Below are calculated band gap, effective electron mass and formation energy for 13 crystals of space group P-42m. The calculations used PBEsol and ran in VASP.

```
crystal,band gap (eV),electron mass (mₑ),formation energy (eV/atom)
Al4Sb2AsP,0.57,0.16,-0.26
Ag2HgI4,0.97,0.19,-0.42
SrLiAlIn2P4,0.65,0.09,-0.45
SrLiAl2InP4,0.91,0.13,-0.50
In2CdSe4,0.87,0.11,-0.53
ZnIn2Se4,0.88,0.11,-0.56
NaAgO,0.72,0.42,-0.62
ScAlB2N4,2.02,0.55,-0.93
Na2HgI4,1.94,0.41,-0.96
YAl2GaN4,1.82,0.23,-1.13
ScAl2GaN4,2.96,0.31,-1.26
ZrHf2GeO8,3.95,1.43,-3.19
ZrHf2SiO8,3.88,1.85,-3.43
```

The formation energy ranges from -3.43 eV/atom for ZrHf2SiO8 up to -0.26 eV/atom for Al4Sb2AsP. Crystals with a higher formation energy mostly have a smaller band gap. The rule is not strict, though. The tendency does not hold for Ag2HgI4 and NaAgO. With -0.42 eV/atom against -0.62 eV/atom, Ag2HgI4 has the higher formation energy, but with 0.97 eV against 0.72 eV, its band gap is larger. A further case involves ScAlB2N4 and YAl2GaN4. With a formation energy of -0.93 eV/atom, ScAlB2N4 is ahead of YAl2GaN4, which has -1.13 eV/atom. But the band gap of ScAlB2N4 comes to 2.02 eV, and that of YAl2GaN4 to 1.82 eV. So the band gap of ScAlB2N4 is larger. 3 crystals in the table contain oxygen. Their mean formation energy is -2.41 eV/atom. For the rest, it is -0.70 eV/atom.